Below you will find volumes per atom of 11 crystals of two elements. The numbers come from PBE calculations run in VASP. The average atomic mass needs no calculation of this kind, since the formula fixes it.

| crystal | volume per atom (Å³) | mean atomic mass (u) |
|---|---|---|
| LaOs3 (Cu3Au type) | 17.83 | 177 |
| Ta2Ru (P6/mmm) | 16.84 | 154 |
| HfMo (CsCl type) | 18.33 | 137 |
| InSb3 (ReO3 type) | 47.86 | 120 |
| Lu4C3 (Pm-3m) | 16.81 | 105 |
| B2I3 (R-3c) | 33.05 | 80 |
| As2Se (CdI2 type) | 21.26 | 76 |
| GaAs3 (P-31m) | 23.14 | 74 |
| Fe2Ru (cubic Laves) | 11.87 | 71 |
| Cd2S5 (P1) | 34.26 | 55 |
| Ni2Cl (cubic Laves) | 14.56 | 51 |

Of all the crystals listed, InSb3 has the largest volume per atom (47.86 Å³) and Fe2Ru the smallest (11.87 Å³). There is no obvious pattern connecting volume per atom with mean atomic mass in the table.